The table lists the elastic constant C44, formation energy and transverse speed of sound of 10 crystals that contain nickel, as calculated at the PBEsol level with Quantum ESPRESSO.

| crystal | C44 (GPa) | formation energy (eV/atom) | transverse speed of sound (km/s) |
|---|---|---|---|
| Ti2Ni (antifluorite) | 4.90 | 0.058 | 1.41 |
| K2NiCl4 (P4/mmm) | 8.45 | -1.424 | 1.94 |
| NiCu2 (fluorite) | 13.01 | 0.501 | 0.95 |
| VNiAs (half-Heusler) | 48.18 | -0.189 | 2.41 |
| Al3NiCu2 (P-3m1) | 56.26 | -0.363 | 3.24 |
| TiNiSn (half-Heusler) | 70.97 | -0.585 | 3.17 |
| Ba2NiWO6 (Fm-3m) | 87.54 | -2.364 | 3.09 |
| HfNiRuSi2 (I-4m2) | 93.54 | -0.772 | 3.21 |
| FeNiPt2 (P4/mmm) | 133.55 | -0.201 | 2.64 |
| NiRu (P4/mmm) | 198.65 | 0.171 | 3.47 |

Among the crystals listed, the elastic constant C44 is highest for NiRu, at 198.65 GPa, and lowest for Ti2Ni, at 4.90 GPa. Where the transverse speed of sound is higher, the elastic constant C44 is mostly higher too. A departure from this tendency is seen for Al3NiCu2 and FeNiPt2. Although the transverse speed of sound of Al3NiCu2 (3.24 km/s) is higher than that of FeNiPt2 (2.64 km/s), its elastic constant C44 is lower, at 56.26 GPa against 133.55 GPa.